The density, formation energy and volume per atom of crystals of three elements

I used SIESTA with WC to calculate the density, formation energy and volume per atom for 10 crystals of three elements. The table gives the values I obtained.

```
crystal	structure	density (g/cm³)	formation energy (eV/atom)	volume per atom (Å³)
In2Ag9Sn	P-3m1	10.1	-0.03	18.01
ScAuSn	half-Heusler	9.0	-0.78	22.25
Sr2Pt3O8	R-3m	8.0	-1.50	14.25
BiSbTe3	C2	7.4	-0.06	31.98
SiSn3O8	C2/m	6.3	-1.92	11.24
SrCuSb	P6_3/mmc	6.0	-0.72	25.36
TiNb3O8	C222	5.4	-2.84	11.58
NaTi2O4	Imm2	3.6	-2.92	11.98
TiSiC2	P6_3mc	3.5	-0.11	11.77
AgS4Br	I4_1/a	3.4	0.19	25.45
```

Of all the crystals in the table, BiSbTe3 has the largest volume per atom (31.98 Å³) and SiSn3O8 the smallest (11.24 Å³). In general I found that a larger volume per atom goes together with a higher formation energy, but not in every case.

An example that breaks the pattern is ScAuSn compared with TiSiC2. Its volume per atom (22.25 Å³) is larger than that of TiSiC2 (11.77 Å³), and still its formation energy (-0.78 eV/atom) is lower than the -0.11 eV/atom of TiSiC2. For the 4 crystals that contain oxygen, I got a mean volume per atom of 12.26 Å³, compared with 22.47 Å³ for all other crystals in the table.